Calculated formation energy, density of states near the Fermi level and volume per atom for 9 crystals that contain germanium. Method: PBEsol. Code: the unnamed code. Not computed: mean atomic mass. It is fixed by the formula.

| crystal | formation energy (eV/atom) | mean atomic mass (u) | DOS within 0.2 eV of the Fermi level (states/eV per atom) | volume per atom (Å³) |
|---|---|---|---|---|
| Mn2IrGe (F-43m) | -0.165 | 93.7 | 0.72 | 12.54 |
| MnNi2Ge (Heusler) | -0.230 | 61.2 | 0.68 | 11.67 |
| Hf2Co4Si3Ge (Amm2) | -0.746 | 75.0 | 0.54 | 13.23 |
| PtGe (I-4m2) | -0.089 | 133.9 | 0.50 | 16.73 |
| ZrTi3Si3Ge (Pm) | -0.826 | 49.0 | 0.36 | 15.51 |
| CoNi3SiGe3 (Pm) | -0.417 | 60.1 | 0.32 | 12.68 |
| NiPdGe2 (Pmn2_1) | -0.401 | 77.6 | 0.27 | 14.54 |
| GeSn (R3m) | 0.089 | 95.7 | 0.17 | 28.81 |
| GePbP2 (I-42d) | 0.108 | 85.4 | 0.04 | 22.95 |

GeSn has the largest volume per atom in the table, 28.81 Å³. MnNi2Ge has the smallest, 11.67 Å³. Density of states near the Fermi level and volume per atom tend to move in opposite directions here. There are exceptions. PtGe and CoNi3SiGe3 go against this. Density of states near the Fermi level: 0.50 states/eV per atom for PtGe, 0.32 states/eV per atom for CoNi3SiGe3. Volume per atom: 16.73 Å³ for PtGe, 12.68 Å³ for CoNi3SiGe3. So PtGe has the higher density of states near the Fermi level but the larger volume per atom. Average volume per atom: 12.96 Å³ over the 3 crystals that contain nickel, 18.29 Å³ over all others. Whether each of these crystals can be made is open. These calculations don't answer it, and some crystals exist only on paper.